**Crystals of four elements: effective hole mass and mean nearest-neighbour distance from calculation**

The table lists the calculated effective hole mass and mean nearest-neighbour distance of 6 crystals of four elements, obtained at the PBE level with SIESTA 5.4.2. The average atomic mass came from the formula alone, not from the calculations. These results did not reveal which crystals could be made in practice. Some of them existed only on paper.

| crystal | structure | mean atomic mass (u) | hole mass (mₑ) | mean nearest-neighbour distance (Å) |
|---|---|---|---|---|
| SnPb6Te6Se | R3m | 157.61 | 0.15 | 3.24 |
| Mn3HgSeS3 | Pm | 67.57 | 0.33 | 2.46 |
| Sc2GaIn2N5 | Cm | 45.93 | 0.49 | 2.23 |
| Ti2Pt2SiGe | P-4m2 | 97.77 | 0.72 | 2.57 |
| TaNbAg2O6 | R3 | 58.56 | 2.14 | 2.05 |
| MgZnGeO3 | P3m1 | 35.05 | 4.57 | 2.04 |

At one end of the range was SnPb6Te6Se, with a mean nearest-neighbour distance of 3.24 Å. At the other was MgZnGeO3, with 2.04 Å. Crystals with a larger mean nearest-neighbour distance mostly had a higher mean atomic mass as well. Not every pair followed this tendency. Sc2GaIn2N5 had the larger mean nearest-neighbour distance (2.23 Å against 2.05 Å for TaNbAg2O6), yet its mean atomic mass was lower: 45.93 u against 58.56 u.